# Maximum atomic spin moment, distance to the site's neighbours and gap between filled and empty levels in point defects in crystals that contain oxygen

For 8 point defects in crystals that contain oxygen, we calculated the maximum atomic spin moment, distance to the site's neighbours and gap between filled and empty levels with r2SCAN, using VASP. The results are collected in the table that follows.

```
crystal	crystal structure	defect	max. spin moment of an atom (μB)	mean distance to neighbours (Å)	gap between filled and empty levels (eV)
NaNO2	Imm2	25% C	0.3	1.244	1.456
LiO	P6_3/mmc	N-doped, cell of 32 atoms	0.5	1.427	0.000
KAlSiO4	P6_3	Fe-doped, cell of 42 atoms	3.3	1.783	0.000
TiO2	Pbcn	V-doped, cell of 24 atoms	1.0	1.947	0.876
SnSiO4	Cmmm	6.25% N	0.6	2.058	2.109
ScTaO4	Pc	6.25% N	0.5	2.210	1.449
ScAl3O6	R3	Ca-doped, cell of 40 atoms	0.1	2.280	0.000
SnO2	–	7.14% P, sheet	0.3	2.529	0.801
```

In this table, the distance to the site's neighbours and the gap between filled and empty levels show no clear relation to each other.